The table lists the calculated minimum direct gaps of 8 crystals that contain sulfur, obtained with PBE in GPAW. The calculations use structures relaxed earlier with PBE+D3(BJ). Mean atomic mass is fixed by the formula and needs no calculation.

```
crystal,structure,mean atomic mass (u),minimum direct gap (eV)
Al4Se3S,P3m1,47.11,2.2
Ga4Se3S,P3m1,68.48,1.0
HfS3,P2_1/m,68.67,1.1
TiSn3Se4S4,P3m1,70.68,0.3
Sc2Sb2Te3S3,Cm,81.24,0.8
MoTeS,R3m,85.20,1.3
In4Se3S,P3m1,91.03,0.4
W4Se7S,Cm,110.02,1.2
```

- TiSn3Se4S4 has the smallest minimum direct gap (0.3 eV), and Al4Se3S the largest (2.2 eV).
- No consistent connection between minimum direct gap and mean atomic mass appears in the table.
- The minimum direct gap decreases steadily down the group: Al4Se3S 2.2 eV, Ga4Se3S 1.0 eV, In4Se3S 0.4 eV.